Table of band gap, formation energy and mean nearest-neighbour distance for crystals that contain aluminium

The data cover 10 crystals that contain aluminium. For each one the table gives the band gap, formation energy and mean nearest-neighbour distance. We calculated them with AM05, using Quantum ESPRESSO 7.5.

| crystal | structure | band gap (eV) | formation energy (eV/atom) | mean nearest-neighbour distance (Å) |
|---|---|---|---|---|
| TiAl2Ag | P-6m2 | 0.0 | −0.24 | 2.7738 |
| Al4BiAs3 | P3m1 | 0.0 | −0.21 | 2.4991 |
| AlGaIn2Sb3As | Amm2 | 0.0 | −0.12 | 2.6247 |
| Al2Ni7Pb2 | P-6m2 | 0.0 | −0.04 | 2.4101 |
| YAlN2 | P4/mmm | 0.4 | −1.03 | 2.2787 |
| Sc2AlInN4 | Pmmm | 0.8 | −1.12 | 2.1520 |
| Al2CO | I-42d | 1.8 | −1.15 | 1.9306 |
| Y2ScAlO6 | P-6m2 | 3.2 | −3.35 | 2.0127 |
| ScAl3N4 | P-43m | 3.2 | −1.33 | 1.9361 |
| YAlO3 | R32 | 4.2 | −3.06 | 2.0124 |

The largest mean nearest-neighbour distance belongs to TiAl2Ag (2.7738 Å). The smallest mean nearest-neighbour distance belongs to Al2CO (1.9306 Å). The table shows a trend. Where the mean nearest-neighbour distance is larger, the band gap is mostly smaller. YAlO3 is an exception. Its mean nearest-neighbour distance is larger than that of Al2CO (2.0124 Å against 1.9306 Å). Yet its band gap is larger: 4.2 eV against 1.8 eV.